The table contains 11 point defects in crystals that contain copper together with their substitution energy and change in volume per atom, which were calculated with PET-MAD-S 1.6 in UPET.

| crystal | crystal structure | defect | substitution energy (eV) | change in volume (%) |
|---|---|---|---|---|
| Cu3AsS4 | I-42m | Ge-doped, cell of 32 atoms | -1.21 | -0.3 |
| Cu | fcc | Al-doped, cell of 27 atoms | -0.66 | 1.0 |
| ZrCdCu2 | Heusler | Zn-doped, cell of 32 atoms | -0.16 | 0.5 |
| RbCu4S3 | P4/mmm | K-doped, cell of 32 atoms | 0.02 | -0.8 |
| LuCu5 | I-4m2 | Y-doped, −2% biaxial strain in the (001) plane, cell of 24 atoms | 0.10 | 0.8 |
| Al4CuRh | I422 | Zn-doped, cell of 24 atoms | 0.42 | 0.5 |
| ZnCu | R-3m | Hf-doped, +1.5% biaxial strain in the (111) plane, cell of 32 atoms | 0.57 | 1.2 |
| Cu2HgSiSe4 | I-4 | B-doped, cell of 32 atoms | 1.05 | -2.4 |
| AlCuGe2P4 | I-4 | Sn-doped, cell of 32 atoms | 1.57 | 1.6 |
| CuCSN | R3m | Br-doped, cell of 32 atoms | 1.77 | 4.0 |
| InCuSe2 | I-42d | Ir-doped, cell of 32 atoms | 2.87 | -1.8 |

The largest change in volume per atom in the table was found for Br-doped CuCSN, at 4.0 %, while the smallest change in volume per atom was that of B-doped Cu2HgSiSe4, at -2.4 %. Within this set of crystals, substitution energy and change in volume per atom showed no clear connection. The defects were neutral, and their energies were taken for atoms exchanged with the pure elements.